For 12 films with (100) faces, the net spin moment per atom, work function and density of states near the Fermi level were calculated with LDA using SIESTA 5.4.2, and the results are given below. The geometries had been relaxed with a different method, PBE, prior to these calculations.

| crystal | crystal structure | film | net moment per atom (μB) | work function (eV) | DOS within 0.2 eV of the Fermi level (states/eV per atom) |
|---|---|---|---|---|---|
| Ni2Au(100) | C2/m | 19.6 Å | 0.37 | 5.31 | 1.63 |
| MnCoSi(100) | Pnma | 8.6 Å | 1.27 | 3.96 | 0.81 |
| Ru3W3S2O10(100) | – | 10 Å, S at the surface | 0.11 | 5.07 | 0.45 |
| MnP(100) | – | 8 Å, P at the surface | 0.90 | 4.94 | 0.88 |
| VO2(100) | rutile | 4.6 Å | 0.33 | 5.74 | 0.44 |
| TaVO4(100) | Cmmm | 9.9 Å | 0.29 | 4.54 | 0.42 |
| FeCo(100) | – | 8 Å, Fe at the surface | 2.22 | 4.14 | 1.16 |
| Fe2CoNi(100) | Imm2 | 3.7 Å | 2.10 | 4.23 | 1.23 |
| Ni3Pt(100) | C2/m | 8.5 Å | 0.63 | 5.37 | 1.79 |
| MnFe2Co3(100) | – | 8 Å, Mn at the surface | 2.39 | 3.85 | 0.98 |
| NaMnP(100) | P4/nmm | 3.8 Å | 0.92 | 2.67 | 0.64 |
| MnPBr(100) | Pca2_1 | 11.7 Å | 0.82 | 6.17 | 0.48 |

Crystals with a larger work function mostly had a smaller net spin moment per atom. Against this tendency, the net spin moment per atom of MnPBr(100) (0.82 μB) was larger than that of Ru3W3S2O10(100) (0.11 μB), even though its work function was larger (6.17 eV against 5.07 eV).

Averaged over the 3 crystals that contain iron, the net spin moment per atom was 2.24 μB. For the remaining crystals the mean was 0.63 μB. Of all entries, the net spin moment per atom of MnFe2Co3(100) was largest (2.39 μB), and that of Ru3W3S2O10(100) was smallest (0.11 μB).